### Results for crystals that contain gallium: density and volume per atom

We calculate density and volume per atom for 10 crystals that contain gallium with PBE, using the unnamed code, and list them below. The atomic mass column needs no calculation. Each value derives from the formula.

```
crystal	structure	density (g/cm³)	volume per atom (Å³)	mean atomic mass (u)
Al5GaP6	P3m1	2.59	20.88	32.54
ScGa5S	P6/mmm	2.59	38.99	60.80
CsGaCl	P4/nmm	3.05	43.19	79.36
Be3Ga	Cu3Au type	3.83	10.49	24.19
Ga2P	F-43m	4.58	20.61	56.81
Ga3Cl	P4/mmm	4.92	20.65	61.15
Ga3SbAs2	P3m1	5.16	25.79	80.13
GaCuSe2	chalcopyrite	5.34	22.64	72.80
GaN	P-3m1	5.97	11.65	41.87
GaBiSe3	R3m	6.52	26.25	103.12
```

Across the table, volumes per atom and mean atomic masses mostly rise together. Not every pair follows the rule. The volume per atom of Al5GaP6 is larger than that of Ga2P, 20.88 Å³ against 20.61 Å³, yet its mean atomic mass, 32.54 u, is lower than that of Ga2P, 56.81 u.